**Calculated density of states near the Fermi level and work function of films with (10-10) faces**

For each of 15 films with (10-10) faces, the table gives density of states near the Fermi level and work function. Values are results of PBE calculations carried out with GPAW. The input structures were relaxed with PBEsol prior to this work.

```
crystal           crystal structure                     film  DOS within 0.2 eV of the Fermi level (states/eV per atom)  work function (eV)
Hf3W(10-10)                       –   11 Å, W at the surface                                                      1.389               4.636
Ru(10-10)                       hcp                    7.0 Å                                                      1.382               4.811
Sc3HfIn2(10-10)                   –   9 Å, Hf at the surface                                                      1.203               3.958
Zr(10-10)                       hcp                   16.5 Å                                                      1.199               3.777
AuPt(10-10)                    R-3m                    4.9 Å                                                      0.956               5.654
CoTe(10-10)               NiAs type                   13.3 Å                                                      0.800               4.319
Cr3Te2Se(10-10)                   –  10 Å, Se at the surface                                                      0.595               4.525
TiMoN2(10-10)                     –    7 Å, N at the surface                                                      0.578               4.231
InBi(10-10)               NiAs type                   14.4 Å                                                      0.556               4.211
In3Ni2(10-10)                 P-3m1                   11.3 Å                                                      0.497               4.391
Zr4AsN3(10-10)                    –  11 Å, As at the surface                                                      0.490               4.819
MoC(10-10)                NiAs type                    7.5 Å                                                      0.402               4.549
Al9Ni2Cu7(10-10)                  –   7 Å, Ni at the surface                                                      0.354               4.294
Ag(10-10)                       hcp                    9.9 Å                                                      0.289               4.396
LiCdCu2(10-10)             P6_3/mmc                    3.7 Å                                                      0.278               4.123
```

No clear dependence of the work function on the density of states near the Fermi level can be read from the table. The highest density of states near the Fermi level in the table belongs to Hf3W(10-10) (1.389 states/eV per atom), the lowest to LiCdCu2(10-10) (0.278 states/eV per atom).